The table lists the substitution energy, change in volume per atom and distance to the site's neighbours of 12 point defects in crystals that contain gallium, calculated with PBEsol in the unnamed plane-wave code.

| crystal | crystal structure | defect | substitution energy (eV) | change in volume (%) | mean distance to neighbours (Å) |
|---|---|---|---|---|---|
| GaAs | zinc blende | P-doped, cell of 32 atoms | 2.386 | 0.91 | 2.5021 |
| Ga4FeCo3 | P4/mmm | Sn-doped, cell of 32 atoms | 1.038 | 1.75 | 2.5374 |
| AlGaIn2Sb4 | P3m1 | Pb-doped, −2.4% biaxial strain in the (0001) plane, cell of 32 atoms | 0.974 | 0.83 | 2.8956 |
| Ga3Pt2 | P-3m1 | Ni-doped, cell of 30 atoms | 0.606 | -1.27 | 2.6338 |
| Ga2TeSe2 | I4_1md | Bi-doped, cell of 30 atoms | 1.188 | -0.20 | 2.7116 |
| Ga2Ag2Te3S | C2 | P-doped, cell of 32 atoms | 0.852 | -2.47 | 2.3813 |
| Mg2Al3GaO8 | R-3m | Ge-doped, cell of 28 atoms | 5.595 | 2.87 | 2.0535 |
| Ga4In2Sb3P3 | Pmm2 | Cd-doped, cell of 24 atoms | 0.149 | -1.16 | 2.6851 |
| Ga2CuAgTe2Se2 | C2 | Sb-doped, cell of 40 atoms | 0.950 | -0.11 | 2.5833 |
| GaP | R-3m | In-doped, cell of 52 atoms | 0.522 | 0.95 | 2.5303 |
| GaAgBrN | R3m | Si-doped, cell of 28 atoms | -0.294 | -0.43 | 1.7842 |
| GaN | zinc blende | As-doped, cell of 54 atoms | 3.391 | 2.94 | 2.2390 |

Ge-doped Mg2Al3GaO8 has the highest substitution energy in the table, 5.595 eV, and Si-doped GaAgBrN the lowest, -0.294 eV. The table shows a tendency for the substitution energy to increase with the change in volume per atom. In-doped GaP breaks the pattern relative to Bi-doped Ga2TeSe2. Its change in volume per atom is larger (0.95 % against -0.20 %), and still its substitution energy is lower (0.522 eV against 1.188 eV).